Volume per atom, minimum optical phonon frequency and maximum zone-centre phonon frequency without LO shift for a set of crystals that contain sulfur

Below are 9 crystals that contain sulfur. Their volume per atom, minimum optical phonon frequency and maximum zone-centre phonon frequency without LO shift were calculated using PBE as implemented in CP2K 2026.2.

```
crystal,structure,volume per atom (Å³),min. optical phonon at Γ (cm⁻¹),"max. phonon at Γ, no LO shift (cm⁻¹)"
Y2TeS2,I4_1md,38.4,-45.36,314.86
Hg3SeS2,P3m1,28.5,20.36,254.44
CdSnTeS,R3m,27.6,57.55,161.98
Cd3SeS2,P3m1,27.4,30.66,278.28
ScInS3,P6_3/mmc,23.6,41.39,396.84
HfS2,P4_2/nmc,20.3,-74.82,381.49
CeSO,half-Heusler,19.3,108.00,291.55
Hf2Si2SeS,P4mm,17.6,96.62,339.61
Li2S,antifluorite,15.4,321.37,378.99
```

The minimum optical phonon frequency generally runs against the volume per atom: where one is larger, the other is usually lower. One exception is CdSnTeS, whose volume per atom of 27.6 Å³ is larger than the 20.3 Å³ of HfS2, whilst its minimum optical phonon frequency, 57.55 cm⁻¹, is higher than -74.82 cm⁻¹. The volume per atom ranges from 15.4 Å³ for Li2S to 38.4 Å³ for Y2TeS2.

In the table of phonon frequencies, a negative value stands for an imaginary frequency, which means the structure is not stable in this form.